### Table of formation energy and volume per atom for crystals of space group Pmm2

Calculations with PBE+D3, carried out in CP2K, yielded the formation energy and volume per atom of the 14 crystals of space group Pmm2 shown in the table. No calculation is involved in the mean atomic mass, which is given by the formula of each crystal.

| crystal | mean atomic mass (u) | formation energy (eV/atom) | volume per atom (Å³) |
|---|---|---|---|
| GaIn5Bi5As | 147 | −0.0098 | 29.399 |
| GaIn5Bi5P | 143 | 0.0155 | 29.168 |
| Al2In4Sb3As3 | 92 | −0.2048 | 30.292 |
| KLiAgI3 | 89 | −1.2145 | 35.916 |
| In6As4PN | 86 | −0.1421 | 26.058 |
| In4B4Sb5As3 | 84 | 0.3299 | 24.104 |
| AlGaSbAs | 73 | −0.2702 | 26.466 |
| AlGaSbP | 62 | −0.3060 | 24.891 |
| Ca2Mg2As2IBr | 61 | −1.0475 | 34.852 |
| Al3BSb2As2 | 61 | −0.0326 | 23.709 |
| AlInAsN | 58 | −0.3009 | 18.583 |
| In4B4As3P5 | 55 | 0.0852 | 18.820 |
| AlBSbP | 48 | 0.0787 | 19.056 |
| Al4SbAsP2 | 46 | −0.4564 | 23.280 |

Among the crystals listed, KLiAgI3 has the largest volume per atom, at 35.916 Å³, and AlInAsN the smallest, at 18.583 Å³. In most cases, the volume per atom is larger where the mean atomic mass is higher. One departure is seen for In6As4PN, whose mean atomic mass of 86 u is higher than the 61 u of Ca2Mg2As2IBr, while its volume per atom of 26.058 Å³ is smaller than the 34.852 Å³ of Ca2Mg2As2IBr.